## Calculated formation energy, density of states near the Fermi level and mean nearest-neighbour distance for crystals that contain germanium

Calculations with r2SCAN+D3(BJ)-ATM in the unnamed plane-wave code give the formation energy, density of states near the Fermi level and mean nearest-neighbour distance of the 7 crystals that contain germanium shown in the table.

| crystal | structure | formation energy (eV/atom) | DOS within 0.2 eV of the Fermi level (states/eV per atom) | mean nearest-neighbour distance (Å) |
|---|---|---|---|---|
| VGe2 | P6_222 | -0.160 | 0.591 | 2.576 |
| SrGe2 | P6/mmm | -0.500 | 0.422 | 2.832 |
| ZnGeN2 | P-6m2 | 0.653 | 0.343 | 1.862 |
| TiGe2 | Fddd | -0.432 | 0.330 | 2.613 |
| HfTiSi3Ge | C2 | -0.482 | 0.312 | 2.591 |
| TiWSi2Ge2 | F222 | -0.244 | 0.305 | 2.538 |
| Si2GeSnC2 | P3m1 | 0.350 | 0.099 | 1.986 |

- At one end of the mean nearest-neighbour distance range stands SrGe2 with 2.832 Å. At the other end stands ZnGeN2 with 1.862 Å.
- The formation energy and the mean nearest-neighbour distance tend to run in opposite directions: where the formation energy is higher, the mean nearest-neighbour distance is usually smaller.
- An exception: VGe2 has a higher formation energy than TiWSi2Ge2 (-0.160 eV/atom and -0.244 eV/atom), but the mean nearest-neighbour distance of VGe2, 2.576 Å, is larger than that of TiWSi2Ge2, 2.538 Å.